This section turns to 9 crystals of two elements, whose refractive index and birefringence were computed with r2SCAN as implemented in the unnamed code and are listed in the table that follows. The calculations start from crystal structures that had already been relaxed with PBEsol. Unlike the other columns, the mean atomic mass is not calculated but simply follows from the formula of each crystal.

| crystal | structure | mean atomic mass (u) | long-wavelength refractive index | birefringence, extraordinary less ordinary index |
|---|---|---|---|---|
| Al2O3 | R-3 | 20.4 | 1.72 | -0.0378 |
| Ge3N4 | I-43d | 39.1 | 2.31 | 0.0000 |
| CaF2 | fluorite | 26.0 | 1.48 | 0.0000 |
| SiC | zinc blende | 20.0 | 2.55 | 0.0000 |
| CaF2 | rutile | 26.0 | 1.42 | 0.0315 |
| SiC | R3m | 20.0 | 2.57 | 0.0427 |
| CaF2 | P4/mmm | 26.0 | 1.49 | 0.0500 |
| SiC | P6_3mc | 20.0 | 2.57 | 0.0504 |
| SiC | wurtzite | 20.0 | 2.57 | 0.0660 |

Averaging the refractive index separately gives 1.46 for the 3 crystals that contain calcium and 2.38 for the rest of the table. The refractive index and the mean atomic mass tend to run in opposite directions here: a higher refractive index usually goes together with a lower mean atomic mass. Ge3N4 runs against this tendency: its refractive index of 2.31 is higher than that of CaF2 (fluorite) (1.48), yet its mean atomic mass, 39.1 u, is higher than the 26.0 u found for CaF2 (fluorite).